The density of states near the Fermi level, mean nearest-neighbour distance and basal-plane Drude plasma energy given here for 12 crystals of space group R-3m are calculated values (r2SCAN, the unnamed code).

```
crystal  DOS within 0.2 eV of the Fermi level (states/eV per atom)  mean nearest-neighbour distance (Å)  basal-plane Drude plasma energy (eV)
VB2                                                           0.19                                1.872                                   1.9
Ba2N                                                          0.52                                2.754                                   2.6
Sc3N2                                                         0.57                                2.204                                   3.4
ZrHfC2                                                        0.13                                2.332                                   3.4
Zr2AlN                                                        0.35                                2.448                                   4.1
Nb2AlC                                                        0.56                                2.361                                   4.7
Ta2W3                                                         0.39                                2.750                                   6.1
AlPt                                                          0.25                                2.625                                   6.2
TiAlC2                                                        0.43                                2.148                                   6.3
NbW4                                                          0.37                                2.750                                   7.0
CuAgSn                                                        0.30                                2.603                                   7.2
Ag2Au                                                         0.26                                2.884                                   9.1
```

With 0.57 states/eV per atom, the density of states near the Fermi level of Sc3N2 is the highest in the set. With 0.13 states/eV per atom, that of ZrHfC2 is the lowest. The data give no indication of a systematic dependence of the density of states near the Fermi level on the basal-plane Drude plasma energy. AlPt and TiAlC2 have nearly the same basal-plane Drude plasma energy (6.2 eV and 6.3 eV) but clearly different values of density of states near the Fermi level (0.25 states/eV per atom and 0.43 states/eV per atom).